**The minimum direct gap, ionisation energy and electron affinity of films with (110) faces as calculated**

This table holds calculated minimum direct gap, ionisation energy and electron affinity for 9 films with (110) faces. I ran the calculations in VASP 6.6.1 at the HSE06+D3(BJ) level. For the structures I relied on a prior relaxation with PBEsol.

| crystal | crystal structure | film | minimum direct gap (eV) | ionisation energy (eV) | electron affinity (eV) |
|---|---|---|---|---|---|
| LiAsSe2(110) | C2/m | 5.4 Å | 0.656 | 5.4 | 4.758 |
| CdGeAs2(110) | I-42d | 6.3 Å | 0.973 | 5.5 | 4.617 |
| InAs(110) | zinc blende | 10.7 Å | 1.312 | 5.2 | 3.928 |
| InSb(110) | zinc blende | 6.9 Å | 1.412 | 4.9 | 4.263 |
| GaCuSe2(110) | I-42d | 5.9 Å | 1.832 | 6.0 | 4.535 |
| SiC(110) | zinc blende | 15.4 Å, H-capped | 2.628 | 5.7 | 3.111 |
| SrTe(110) | rock salt | 4.7 Å | 2.975 | 5.1 | 2.131 |
| ZnS(110) | zinc blende | 9.5 Å | 3.663 | 6.7 | 3.072 |
| LiCl(110) | rock salt | 10.7 Å | 6.386 | 7.7 | 1.304 |

No crystal here has a minimum direct gap above that of LiCl(110) (6.386 eV) or below that of LiAsSe2(110) (0.656 eV). Crystals with a larger electron affinity mostly have a smaller minimum direct gap. I note GaCuSe2(110) and InAs(110) as one departure from the rule. The electron affinity of GaCuSe2(110) (4.535 eV) is larger than that of InAs(110) (3.928 eV), and still its minimum direct gap, 1.832 eV, is larger than 1.312 eV. For the crystals that contain arsenic, 3 in all, the minimum direct gap averages 0.980 eV, while the others average 3.149 eV.